## Table: Debye temperature, maximum zone-centre phonon frequency without LO shift, longitudinal speed of sound and Poisson's ratio of crystals of space group P4/mmm that contain indium

This table covers 6 crystals of space group P4/mmm that contain indium. It shows Debye temperature, maximum zone-centre phonon frequency without LO shift, longitudinal speed of sound and Poisson's ratio. These were computed with PBE, using the unnamed plane-wave code.

```json
[
  {"crystal": "GaInS2", "elastic Debye temperature (K)": 265.26, "max. phonon at Γ, no LO shift (cm⁻¹)": 231.0, "longitudinal speed of sound (km/s)": 4.33, "Poisson's ratio": 0.328},
  {"crystal": "AlInPt5", "elastic Debye temperature (K)": 246.04, "max. phonon at Γ, no LO shift (cm⁻¹)": 359.2, "longitudinal speed of sound (km/s)": 4.00, "Poisson's ratio": 0.359},
  {"crystal": "InCu2Ag", "elastic Debye temperature (K)": 222.37, "max. phonon at Γ, no LO shift (cm⁻¹)": 175.7, "longitudinal speed of sound (km/s)": 3.82, "Poisson's ratio": 0.383},
  {"crystal": "InPt5Pb", "elastic Debye temperature (K)": 218.05, "max. phonon at Γ, no LO shift (cm⁻¹)": 171.3, "longitudinal speed of sound (km/s)": 3.62, "Poisson's ratio": 0.353},
  {"crystal": "In2TeSe", "elastic Debye temperature (K)": 199.05, "max. phonon at Γ, no LO shift (cm⁻¹)": 124.8, "longitudinal speed of sound (km/s)": 3.39, "Poisson's ratio": 0.293},
  {"crystal": "MgIn3", "elastic Debye temperature (K)": 149.35, "max. phonon at Γ, no LO shift (cm⁻¹)": 175.2, "longitudinal speed of sound (km/s)": 2.89, "Poisson's ratio": 0.370}
]
```

Compare Debye temperature and maximum zone-centre phonon frequency without LO shift. In most cases, the crystal with the higher Debye temperature also has the higher maximum zone-centre phonon frequency without LO shift. GaInS2 and AlInPt5 are one exception. The Debye temperature of GaInS2 is higher (265.26 K against 246.04 K). But its maximum zone-centre phonon frequency without LO shift is lower (231.0 cm⁻¹ against 359.2 cm⁻¹). The highest maximum zone-centre phonon frequency without LO shift in the table belongs to AlInPt5. The lowest belongs to In2TeSe.